The following table reports calculated values of the bulk modulus and Young's modulus for 12 crystals that contain molybdenum, obtained at the MACE-MPA-0 level in MACE 0.3.16.

```
crystal              bulk modulus (GPa)  Young's modulus (GPa)
NbWMoSi6 (Fmm2)                   256.7                  423.1
WMoSi2Ge2 (Amm2)                  202.1                  356.6
TaMoSi2Ge2 (I4_1md)               180.2                  310.6
Ti2MoSi4Ge2 (C222)                170.5                  289.9
CrMo3 (Fm-3m)                     302.6                  289.3
Nb2WMo2 (Fmm2)                    273.4                  232.2
TaNbMo2As8 (Pm)                   151.0                  214.9
ReWMoO9 (P3m1)                    162.2                  201.2
NbMo (R-3m)                       250.6                  198.8
YTaW2Mo2 (Imm2)                   193.1                  165.1
V3Mo (Cmcm)                       211.8                  113.7
ZrNbMo2 (Heusler)                 205.9                   72.0
```

Within this table, the Young's modulus and the bulk modulus show no clear relation to each other. The comparison of ReWMoO9 and NbMo is instructive: their Young's moduli, 201.2 GPa and 198.8 GPa, nearly coincide, yet their bulk moduli of 162.2 GPa and 250.6 GPa are clearly apart. A mean bulk modulus of 174.8 GPa is found for the 3 crystals that contain tantalum, whereas the others reach an average of 226.2 GPa. TaNbMo2As8 has the lowest bulk modulus in the table, 151.0 GPa, whereas that of CrMo3, 302.6 GPa, is the highest.